### Change in volume per atom, distance to the site's neighbours and density of states near the Fermi level for point defects in crystals that contain bismuth

I ran PBE calculations in GPAW for 15 point defects in crystals that contain bismuth, and the table gives the resulting change in volume per atom, distance to the site's neighbours and density of states near the Fermi level.

```
crystal,crystal structure,defect,change in volume (%),mean distance to neighbours (Å),DOS within 0.4 eV of the Fermi level (states/eV per atom)
RuBiO3,R3c,16.7% P,13.00,2.2341,0.57
GaInBiAs,Pmm2,25% Sn,1.51,2.8505,0.18
CuAuSnBi,Pmm2,25% Pb,1.21,2.9704,0.41
Sn4Bi2Se7,C2/m,12.5% Sb,0.82,2.9917,0.17
In7Au4Bi,Amm2,14.3% Sn,0.49,2.9143,0.35
NaYBi,I4/mmm,25% Mg,0.43,3.2715,0.66
AlGa3Bi2As2,Pm,16.7% Si,0.31,2.6287,0.18
PdBi,NiAs type,"Pb-doped, cell of 32 atoms",-0.14,2.8863,0.51
In2BiSb,P4mm,25% Sn,-0.88,3.2221,0.42
GaBi,zinc blende,12.5% Se,-1.51,2.7251,0.20
Cu2BiSb,P-6m2,"25% Cd, −2% biaxial strain in the (0001) plane",-1.87,2.7544,0.36
NaBi,P4/mmm,25% Ge,-2.52,3.4422,0.34
LuPtBi,half-Heusler,25% Ni,-2.59,2.8216,0.11
NiBi,NiAs type,25% Sb,-2.76,2.6811,0.65
LuBi,rock salt,25% Hf,-3.72,3.0762,0.33
```

At the upper end of the density of states near the Fermi level values is NaYBi with 25% Mg with 0.66 states/eV per atom. At the lower end is LuPtBi with 25% Ni with 0.11 states/eV per atom. The density of states near the Fermi level does not follow the change in volume per atom in any recognisable pattern here.